Summary of effective electron mass, effective hole mass and band gap in crystals that contain oxygen

This table covers 12 crystals that contain oxygen. Their effective electron mass, effective hole mass and band gap were calculated in SIESTA at the LDA level. The structures had been relaxed beforehand with PBE+D3(BJ). The mean atomic mass is not a calculated result but follows from the formula.

\begin{tabular}{lrrrr}
\hline
crystal & mean atomic mass (u) & electron mass (mₑ) & hole mass (mₑ) & band gap (eV) \\
\hline
HfTi2GeO8 (Pmm2) & 39.6 & 0.569 & 2.3 & 2.10 \\
MgSnO2 (Imma) & 43.8 & 0.281 & 0.5 & 1.54 \\
TiBeBi2O6 (P4mm) & 57.1 & 0.290 & 0.6 & 1.52 \\
CaMg2HgO4 (R3m) & 44.2 & 0.346 & 1.3 & 1.38 \\
KYTaBiO6 (P4mm) & 61.4 & 0.430 & 1.1 & 1.36 \\
MgZnSn2O4 (P4mm) & 48.9 & 0.373 & 0.7 & 1.29 \\
SnO (Cmc2\_1) & 67.4 & 0.266 & 0.9 & 1.11 \\
Nb2PbSb2O9 (I4/mmm) & 55.8 & 0.451 & 0.8 & 1.08 \\
ZnCdSn2O4 (P4mm) & 59.9 & 0.462 & 0.7 & 1.04 \\
ZnSn3O4 (P4mm) & 60.7 & 0.493 & 1.1 & 1.01 \\
W3MoO8 (Imm2) & 64.6 & 0.632 & 0.5 & 0.70 \\
CdSn3O4 (P4mm) & 66.6 & 0.924 & 1.0 & 0.39 \\
\hline
\end{tabular}

Here the effective hole mass does not follow the effective electron mass in any obvious way. As with all such calculations, it remains open whether all of these crystals can be made. Several exist only on paper.